We report the band gap and effective hole mass of 10 crystals that contain zinc. Every value results from a calculation with GLLB-SC in GPAW 26.7.0. All calculations use structures that we first relax with PBE.

\begin{tabular}{lrr}
\hline
crystal & band gap (eV) & hole mass (mₑ) \\
\hline
Y2ZnSe4 (I-42m) & 2.939 & 0.96 \\
Y3ZnTlAs4 (P-43m) & 1.837 & 0.74 \\
MgZn2CdS4 (P3m1) & 2.974 & 0.63 \\
MgZn2SeS2 (I-4m2) & 3.371 & 0.49 \\
ZnGeH6 (Imma) & 1.067 & 0.46 \\
MgZn2CdSe2S2 (Cmm2) & 2.731 & 0.46 \\
Zn2TeS (P-4m2) & 1.694 & 0.27 \\
Zn3Te2Se (Cmc2\_1) & 1.648 & 0.26 \\
Zn2Cd4Te3Se3 (Cm) & 1.090 & 0.23 \\
ZnCdHgTe3 (Imm2) & 0.508 & 0.09 \\
\hline
\end{tabular}

- With 3.371 eV, MgZn2SeS2 reaches the largest band gap of the set. ZnCdHgTe3 marks the other end with 0.508 eV.
- The effective hole mass and the band gap follow a common trend: where the effective hole mass is larger, the band gap is usually larger too.
- Y2ZnSe4 and MgZn2SeS2 illustrate a departure: the effective hole mass is 0.96 mₑ for Y2ZnSe4 and 0.49 mₑ for MgZn2SeS2, but the band gap of Y2ZnSe4 (2.939 eV) is smaller than that of MgZn2SeS2 (3.371 eV).
- We find a further counterexample in ZnGeH6 and Zn3Te2Se. With 0.46 mₑ, ZnGeH6 has the larger effective hole mass, while Zn3Te2Se reaches 0.26 mₑ. The band gap of ZnGeH6, however, is smaller, at 1.067 eV compared with 1.648 eV for Zn3Te2Se.
- The 3 crystals that contain magnesium have a mean band gap of 3.025 eV, and the remaining ones a mean band gap of 1.540 eV.